## Calculated change in volume per atom and distance to the site's neighbours of point defects in crystals that contain zinc

Given below: change in volume per atom and distance to the site's neighbours of 9 point defects in crystals that contain zinc. All values were calculated with MACE-MPA-0, using MACE.

```
crystal    crystal structure                      defect  change in volume (%)  mean distance to neighbours (Å)
ZnGeAs2                I-42d  Si-doped, cell of 32 atoms                −0.582                             2.39
ZnSe             zinc blende  Fe-doped, cell of 54 atoms                −0.163                             2.46
Zn8Se3S5                P3m1                       20% P                 0.262                             2.37
ZnS                 wurtzite  Pd-doped, cell of 36 atoms                 0.562                             2.42
Zn                       hcp  Ga-doped, cell of 36 atoms                 0.816                             2.83
ZnBe4Cu                F-43m                      25% Pt                 1.722                             2.55
Zn4SiSnO8              F-43m   P-doped, cell of 56 atoms                 2.285                             2.20
Zn2SiGeP4                I-4  Sn-doped, cell of 32 atoms                 2.471                             2.50
ZnSiN2                Pna2_1  Sb-doped, cell of 32 atoms                 3.903                             2.00
```

In this table, change in volume per atom and distance to the site's neighbours show no clear relation.